Substitution energy and change in volume per atom in a set of zinc-doped crystals

This table reports calculated substitution energy and change in volume per atom for 12 zinc-doped crystals. The calculations were made with r2SCAN in VASP 6.6.1.

| crystal | crystal structure | defect | substitution energy (eV) | change in volume (%) |
|---|---|---|---|---|
| InSb | zinc blende | Zn-doped, cell of 32 atoms | 0.4 | -1.90 |
| InAgSe2 | I-42d | Zn-doped, cell of 32 atoms | -0.1 | -1.89 |
| InCuSe2 | I-42d | Zn-doped, cell of 32 atoms | 0.1 | -1.75 |
| Cd6SeS5 | Cm | Zn-doped, cell of 36 atoms | -0.3 | -1.37 |
| InIr3 | Cu3Au type | Zn-doped, cell of 32 atoms | -0.1 | -1.03 |
| GaAg3 | Cu3Au type | Zn-doped, cell of 32 atoms | -0.2 | -0.55 |
| AlGa2As3 | P6_3mc | Zn-doped, cell of 36 atoms | 0.8 | -0.20 |
| Al4As3P | P-43m | Zn-doped, cell of 32 atoms | 1.5 | -0.13 |
| Nb2AlC | P6_3/mmc | Zn-doped, cell of 32 atoms | 0.7 | -0.01 |
| Al4CuIr | I422 | Zn-doped, cell of 24 atoms | 0.6 | 0.00 |
| AlN | zinc blende | Zn-doped, cell of 54 atoms | 4.8 | 0.58 |
| ScAlN2 | R-3m | Zn-doped, cell of 32 atoms | 4.2 | 1.21 |

The table shows a general trend of larger changes in volume per atom in crystals with higher substitution energies. The tendency does not hold for Zn-doped InSb and Zn-doped GaAg3. The substitution energy is 0.4 eV for Zn-doped InSb and -0.2 eV for Zn-doped GaAg3, so it is higher for Zn-doped InSb, whereas the change in volume per atom of Zn-doped InSb (-1.90 %) is smaller than that of Zn-doped GaAg3 (-0.55 %). Of the crystals in the table, 6 contain aluminium. Their mean substitution energy is 2.1 eV, compared with 0.0 eV for the remaining ones. The defects are neutral, and their energies refer to atoms exchanged with the pure elements.